Effective electron mass and band gap of crystals of space group C2/m, calculated values

I calculated the effective electron mass and band gap of 8 crystals of space group C2/m with PBE in CP2K. The results are in the table. Structure relaxation was done earlier, with LDA. Band gaps from PBE usually fall below the measured values.

| crystal | electron mass (mₑ) | band gap (eV) |
|---|---|---|
| CdSnO3 | 0.1 | 0.6 |
| Sc3GaIn2N6 | 0.2 | 0.6 |
| YSc3In2N6 | 0.3 | 0.6 |
| Sr2ZrHfS4O2 | 0.3 | 0.9 |
| ScInCu2O4 | 0.5 | 1.1 |
| Ti3SnO8 | 0.7 | 1.8 |
| LaScO3 | 1.3 | 3.3 |
| Li3AlGa2O6 | 0.5 | 4.8 |

Crystals with a larger band gap mostly have a larger effective electron mass as well, though not without exceptions. Li3AlGa2O6 and Ti3SnO8 go against this. The band gap of Li3AlGa2O6 is larger (4.8 eV against 1.8 eV), but its effective electron mass is smaller (0.5 mₑ against 0.7 mₑ). The effective electron mass is largest for LaScO3 (1.3 mₑ) and smallest for CdSnO3 (0.1 mₑ).